The table lists the transverse speed of sound, volume per atom and elastic constant C44 of 7 crystals that contain cadmium, calculated with vdW-DF-C09 in SIESTA 5.4.2.

```
crystal,structure,transverse speed of sound (km/s),volume per atom (Å³),C44 (GPa)
HfCd2,cubic Laves,2.2,20.2,56.14
CdMoSiO6,P312,3.2,11.2,47.01
HfCdMoO6,P312,2.7,12.6,44.47
BaCd2TeC,P3m1,2.0,25.2,30.37
CdPbSeS,R3m,1.8,24.3,29.60
Cd2Si,antifluorite,1.7,21.8,18.63
CsKCdSe2,P-4m2,1.3,34.6,4.00
```

Looking across the table, elastic constant C44 and transverse speed of sound mostly move together, a higher elastic constant C44 usually meaning a higher transverse speed of sound. Despite an elastic constant C44 of 56.14 GPa, higher than the 47.01 GPa of CdMoSiO6, HfCd2 has a transverse speed of sound of 2.2 km/s, which is lower than the 3.2 km/s of CdMoSiO6. The highest elastic constant C44 in the table belongs to HfCd2 (56.14 GPa), the lowest to CsKCdSe2 (4.00 GPa).